# Density, mean nearest-neighbour distance and lattice parameter b of crystals of space group Pm that contain sulfur

The table lists density, mean nearest-neighbour distance and lattice parameter b for 19 crystals of space group Pm that contain sulfur, calculated with rev-vdW-DF2 in CP2K. The mean atomic mass depends only on the formula of a crystal and is therefore not part of the calculated results.

```
crystal      density (g/cm³)  mean nearest-neighbour distance (Å)  mean atomic mass (u)   b (Å)
LiAuH2S2                4.61                               1.7248                  45.0  4.2730
ZrSnSe2S2               4.74                               2.5944                  72.0  3.7388
NbInSe2S2               4.92                               2.5331                  71.6  3.6276
SnSeS                   5.02                               2.6853                  76.6  3.8372
Sn4TeSe3S4              5.15                               2.6958                  80.6  3.8549
Ge4Se7S                 5.27                               2.5775                  72.9  3.6456
WMo3S8                  5.48                               2.4267                  60.7  3.2228
HfTiSe2S2               5.59                               2.5065                  74.7  3.5833
Sn4Te2SeS               5.59                               2.9458                 105.1  4.3948
WMoS4                   6.22                               2.4182                  68.0  3.2159
Nb2WMoSe4S4             6.26                               2.4734                  75.8  3.3301
PtSnSe2S2               6.65                               2.5044                  89.3  3.7601
NbW3S8                  6.70                               2.4344                  75.1  3.2433
NbW3Se3S5               7.32                               2.4723                  86.8  3.2678
WMo3Te7S                7.48                               2.7199                 116.4  3.5172
Pb4Te2SeS               7.56                               3.0367                 149.4  4.4995
W3MoTe3SeS4             7.95                               2.5112                 103.1  3.3381
Re4TeSe4S3              8.66                               2.4647                 107.0  3.1311
Ta3WTe7S                8.70                               2.7436                 137.7  3.5358
```

The density ranges from 4.61 g/cm³ for LiAuH2S2 to 8.70 g/cm³ for Ta3WTe7S. There is a general tendency for a higher density to go with a higher mean atomic mass. The comparison of WMoS4 with SnSeS runs against the tendency: the density of WMoS4 is higher (6.22 g/cm³ against 5.02 g/cm³), whereas its mean atomic mass is lower (68.0 u against 76.6 u). It may seem surprising that SnSeS is less dense than WMoS4 while having heavier atoms. The explanation is the volume per atom: 25.33 Å³ for SnSeS against 18.17 Å³ for WMoS4, which more than makes up for the extra mass. The mean density is 7.30 g/cm³ for the 7 crystals that contain tellurium and 5.73 g/cm³ for all other entries.